# Crystals that contain chlorine and their effective electron mass and minimum direct gap

We calculated the effective electron mass and minimum direct gap of 15 crystals that contain chlorine with LDA, using FLEUR MaX-R8.1, and collected the results in the table. Before these calculations, the structures had been relaxed with a different method, PBE+D3(BJ). You can get the mean atomic mass from the formula alone, without any calculation of the crystal.

| crystal | structure | electron mass (mₑ) | minimum direct gap (eV) | mean atomic mass (u) |
|---|---|---|---|---|
| NaInCl4 | P3m1 | 0.240 | 0.4 | 46.60 |
| CuSbCl4 | C2/m | 0.644 | 0.6 | 54.52 |
| CuBiCl4 | C2/m | 0.639 | 0.6 | 69.05 |
| InAgCl4 | C2/m | 0.426 | 1.6 | 60.75 |
| Cd2I3Cl | R-3m | 0.434 | 1.7 | 106.83 |
| Zr2BrN2Cl | R3m | 0.872 | 2.0 | 54.30 |
| HfNCl | R-3m | 0.972 | 2.4 | 75.98 |
| CdCl2 | R-3m | 0.345 | 3.3 | 61.10 |
| CaZnCl4 | P2/m | 0.422 | 3.5 | 41.21 |
| CaCdCl4 | C2/m | 0.440 | 3.5 | 49.05 |
| ZnCdCl4 | C2/m | 0.342 | 3.5 | 53.27 |
| MgCdCl4 | C2/m | 0.409 | 3.8 | 46.42 |
| ZnCl2 | R-3m | 0.344 | 4.0 | 45.43 |
| MgZnCl4 | C2/m | 0.425 | 4.2 | 38.58 |
| MgCl2 | R-3m | 0.360 | 5.2 | 31.74 |

Start with the extremes: the minimum direct gap is largest for MgCl2, at 5.2 eV, and smallest for NaInCl4, at 0.4 eV. Crystals with a larger minimum direct gap mostly have a lower mean atomic mass. Not every pair follows this. For HfNCl and NaInCl4 the minimum direct gap is 2.4 eV and 0.4 eV, and the mean atomic mass is 75.98 u and 46.60 u, so HfNCl has the larger minimum direct gap but the higher mean atomic mass. Take the 3 crystals that contain magnesium. Their mean minimum direct gap is 4.4 eV, against 2.3 eV for the others.